Here are the calculated density of states near the Fermi level and mean nearest-neighbour distance of 7 crystals of space group Pn-3m. Method: r2SCAN, run in VASP 6.6.1.

```
crystal	DOS within 0.2 eV of the Fermi level (states/eV per atom)	mean nearest-neighbour distance (Å)
Ag2O3	0.739	2.17
Hg2O	0.292	2.25
Zn3As2	0.120	2.54
Hg3P2	0.357	2.73
In2S	0.938	2.79
Zn3Bi2	0.223	2.81
Cd3Bi2	0.345	3.01
```

Across the table, the density of states near the Fermi level ranges from 0.120 states/eV per atom for Zn3As2 to 0.938 states/eV per atom for In2S. There is no clear trend between density of states near the Fermi level and mean nearest-neighbour distance among these crystals.